The table lists the Poisson's ratio, volume per atom and maximum zone-centre phonon frequency without LO shift of 18 crystals of space group Cmcm. All values come from calculations with MACE-MPA-0 in MACE.

```
crystal    Poisson's ratio  volume per atom (Å³)  max. phonon at Γ, no LO shift (cm⁻¹)
CoRuH3              0.3919                 6.836                                  1358
CeNO4               0.3229                17.278                                  1249
MgVO3               0.3525                14.604                                   939
Li4SiO4             0.2467                 9.470                                   871
CaSeO4              0.3002                14.732                                   839
BaZr2SnO6           0.2647                15.356                                   736
CdSn2O5             0.3761                14.632                                   690
MgZr2O5             0.3161                14.051                                   649
BaCdSO              0.3498                22.453                                   530
Mn3B                0.2553                 9.518                                   520
Mo3B                0.3551                13.122                                   451
Li2AgBi             0.2862                21.709                                   343
Cu3Se2S             0.3544                19.105                                   263
CoCu3               0.3254                11.759                                   240
ZrSn2               0.2513                23.084                                   194
CsCaI3              0.2888                46.057                                   182
ZrPb2               0.3159                25.362                                   135
CsBaI3              0.3180                54.975                                   103
```

The table places CoRuH3 at the top in Poisson's ratio with 0.3919 and Li4SiO4 at the bottom with 0.2467. The table reveals no clear link between the Poisson's ratio and the maximum zone-centre phonon frequency without LO shift.